Using CP2K at the LDA level, we computed the outward shift of the neighbours, maximum shift of a host atom and maximum gap near the Fermi level of 10 point defects in crystals that contain antimony. The table collects these results.

| crystal | crystal structure | defect | mean outward shift of neighbours (Å) | max. shift of a host atom (Å) | max. gap near the Fermi level (eV) |
|---|---|---|---|---|---|
| BiSb3Te4Se2 | Cm | Te vacancy (site 1 of 4), cell of 29 atoms | -0.147 | 0.3 | 0.21 |
| GeBi3SbTe7 | P3m1 | Bi-on-Te antisite (site 2 of 7), cell of 36 atoms | -0.032 | 0.1 | 0.21 |
| Sb2TeSeS | R3m | Se-on-S antisite, cell of 35 atoms | 0.051 | 0.1 | 0.33 |
| Al3Ga4Sb7 | Cm | Sb-on-Ga antisite (site 4 of 4), cell of 42 atoms | 0.265 | 0.3 | 0.33 |
| GaAlSb2 | Pm | Ga vacancy (site 2 of 3), cell of 23 atoms | -0.260 | 0.3 | 0.39 |
| Al3In4Sb7 | Cm | Al vacancy (site 1 of 3), cell of 41 atoms | -0.337 | 0.4 | 0.41 |
| CdSbSe3 | – | Se vacancy, sheet, cell of 29 atoms | -0.262 | 0.8 | 0.68 |
| Bi3SbTe4SeS | – | Sb-on-Bi antisite (next to 1 Se and 5 Te), sheet, cell of 20 atoms | -0.047 | 0.1 | 0.77 |
| Al5InSb6 | Pm | Al vacancy (site 5 of 5), cell of 23 atoms | -0.223 | 0.3 | 0.78 |
| Al3SbAs2 | P3m1 | Al vacancy (next to 4 As), cell of 23 atoms | -0.189 | 0.2 | 0.91 |

The outward shift of the neighbours ranges from -0.337 Å for the Al vacancy in Al3In4Sb7 to 0.265 Å for the Sb-on-Ga antisite in Al3Ga4Sb7. Crystals with a larger outward shift of the neighbours mostly have a smaller maximum shift of a host atom, although this is a tendency rather than a strict rule. The Sb-on-Ga antisite in Al3Ga4Sb7 and the Sb-on-Bi antisite in Bi3SbTe4SeS go against this. The outward shift of the neighbours is larger for the Sb-on-Ga antisite in Al3Ga4Sb7 (0.265 Å) than for the Sb-on-Bi antisite in Bi3SbTe4SeS (-0.047 Å), whereas the maximum shift of a host atom of the Sb-on-Ga antisite in Al3Ga4Sb7, 0.3 Å, is larger than that of the Sb-on-Bi antisite in Bi3SbTe4SeS, 0.1 Å.